## Crystals of space group P3m1 that contain antimony: density and volume per atom

This page gathers density and volume per atom for 9 crystals of space group P3m1 that contain antimony. None of these numbers are measured. They come from AM05 calculations run in VASP 6.6.1.

```
crystal       density (g/cm³)  volume per atom (Å³)
CdHgSbCl                5.718                 34.14
In2SbAs                 5.593                 31.64
Ga2In4Sb3As3            5.535                 29.72
AgSbSe2                 5.479                 29.37
Al2GaB3Sb6              5.287                 23.21
AlGaInSb3               5.142                 31.04
Al2InSb2As              4.649                 29.01
Al2BSb2As               4.525                 23.44
Al2GaSb2As              4.522                 27.06
```

If you compare pairs of crystals, the one with the higher density mostly also has the larger volume per atom. Not every pair follows this. For AgSbSe2 the density is 5.479 g/cm³ and the volume per atom is 29.37 Å³. For AlGaInSb3 they are 5.142 g/cm³ and 31.04 Å³. So the higher density here comes with the smaller volume per atom. Mean atomic mass (in u) divided by volume per atom (in Å³), multiplied by 1.6605, gives the density in g/cm³. Averaged over the 5 crystals that contain aluminium, the volume per atom is 26.75 Å³, compared with 31.22 Å³ for the rest. The largest volume per atom in the table belongs to CdHgSbCl (34.14 Å³). The smallest volume per atom belongs to Al2GaB3Sb6 (23.21 Å³).